## Table of product of resistivity and mean free path and Fermi velocity for crystals of two elements

This table holds calculated product of resistivity and mean free path and Fermi velocity for 8 crystals of two elements. The method is LDA, and the program is FLEUR. The geometries come from an earlier relaxation with PBE, not from the method used for the values.

```
crystal  resistivity × mean free path (×10⁻¹⁶ Ω m²)  mean Fermi velocity (×10⁵ m/s)
GaRu                                          5.739                            4.70
GaNi                                          7.196                            6.73
YZn                                          10.300                            2.93
YMg                                          11.308                            2.79
InRh                                         12.114                            3.88
GaCo                                         13.728                            2.66
TiRu                                         15.100                            6.36
AlRh                                         16.962                            5.41
```

The product of resistivity and mean free path ranges from 5.739 ×10⁻¹⁶ Ω m² for GaRu up to 16.962 ×10⁻¹⁶ Ω m² for AlRh. Sorting by product of resistivity and mean free path does not bring the Fermi velocity into any clear order. Of the crystals here, 3 contain gallium. The product of resistivity and mean free path averages 8.888 ×10⁻¹⁶ Ω m² among them and 13.157 ×10⁻¹⁶ Ω m² among the rest.